What follows is a table of 6 films that contain oxygen with their band gap, ionisation energy and electron affinity, each value calculated with revPBE in SIESTA 5.4.2. Before these calculations, the structures were relaxed with r2SCAN.

| crystal | crystal structure | film | band gap (eV) | ionisation energy (eV) | electron affinity (eV) |
|---|---|---|---|---|---|
| HfSnO4(110) | I4_1md | 7.3 Å | 2.429 | 7.4 | 5.01 |
| Sc2TaNbO8(001) | Immm | 6.8 Å | 2.980 | 6.7 | 3.68 |
| NbAlO4(010) | Pbcn | 11.3 Å | 2.674 | 6.5 | 3.84 |
| CdSnO3(11-20) | R-3 | 5.5 Å | 1.475 | 6.3 | 4.83 |
| ZrSO(100) | P4/nmm | 10.7 Å | 1.541 | 5.6 | 4.05 |
| Na3PN2O6(010) | Imm2 | 5.2 Å | 2.469 | 4.8 | 2.28 |

Of all the crystals in the table, HfSnO4(110) has the largest electron affinity, at 5.01 eV, while Na3PN2O6(010) has the smallest, at 2.28 eV. The band gap and the electron affinity broadly run against each other here, so that a larger band gap usually comes with a smaller electron affinity. HfSnO4(110) and CdSnO3(11-20) go against the trend. With a band gap of 2.429 eV, HfSnO4(110) lies above CdSnO3(11-20) at 1.475 eV, while its electron affinity is larger, at 5.01 eV against 4.83 eV. HfSnO4(110) and Na3PN2O6(010) have nearly the same band gap, 2.429 eV and 2.469 eV, yet their electron affinities differ clearly, at 5.01 eV and 2.28 eV.